Computed values: densities of crystals of space group Amm2

Below you will find 8 crystals of space group Amm2. Their densities were calculated with PBEsol, and GPAW was the program used. Unlike the other columns, the mean atomic mass comes from the formula alone, not from the calculations.

| crystal | density (g/cm³) | mean atomic mass (u) |
|---|---|---|
| RuW3Mo2 | 15.31 | 140.7 |
| Ni3Ag3Sn2 | 10.02 | 92.1 |
| TiNbAl3PtRu4 | 9.64 | 82.1 |
| AlGa7Ag4 | 6.94 | 78.9 |
| PtPN3 | 5.87 | 53.6 |
| RbK2Ta3B2O12 | 5.77 | 46.0 |
| Y4Mg2Ni2CuAg | 5.53 | 69.3 |
| TiVSi4 | 4.37 | 35.2 |

Looking down the column, RuW3Mo2 has the highest density in the table (15.31 g/cm³), while TiVSi4 has the lowest (4.37 g/cm³). Next, compare density and mean atomic mass. In this table, a higher density usually goes along with a higher mean atomic mass. Looking closely, PtPN3 and Y4Mg2Ni2CuAg do not fit the pattern. The density is 5.87 g/cm³ for PtPN3 and 5.53 g/cm³ for Y4Mg2Ni2CuAg, while the mean atomic mass is 53.6 u for PtPN3 and 69.3 u for Y4Mg2Ni2CuAg, so the mean atomic mass of PtPN3 is lower. Although the atoms of Y4Mg2Ni2CuAg are heavier than those of PtPN3, they take up more room (20.82 Å³ against 15.16 Å³ per atom). Density is mean atomic mass over volume per atom, and here the larger volume outweighs the larger mass, so Y4Mg2Ni2CuAg is less dense.